### Minimum optical phonon frequency and refractive index of crystals that contain hafnium

We calculate the minimum optical phonon frequency and refractive index of 11 crystals that contain hafnium with PBEsol, using VASP, and collect the results below.

```
crystal,structure,min. optical phonon at Γ (cm⁻¹),long-wavelength refractive index
HfTiGe2O6,I4mm,-188.95,2.5
Mg2HfTiO6,P4mm,58.09,2.0
SrHfO3,P4/mbm,46.02,2.1
Sr2HfGeO6,Fm-3m,-96.05,2.1
HfSnO4,Pmmn,-68.91,2.3
Sr2ZrHfO6,Fm-3m,-177.26,2.1
Zr3HfO8,Pmm2,86.23,2.3
HfSiO4,P4/nbm,127.77,2.1
HfTi3O8,I-42m,-88.47,2.7
HfTiSi2O8,I-4m2,130.01,2.2
Zr2HfTiO8,C222,93.47,2.2
```

We see no clear trend linking the minimum optical phonon frequency to the refractive index in these data. The minimum optical phonon frequency ranges from -188.95 cm⁻¹ for HfTiGe2O6 up to 130.01 cm⁻¹ for HfTiSi2O8. A negative frequency in the phonon table stands for an imaginary frequency. An imaginary mode means the structure is not stable in this form. Whether all of these crystals can be made lies outside what these calculations show, and some of them exist only on paper.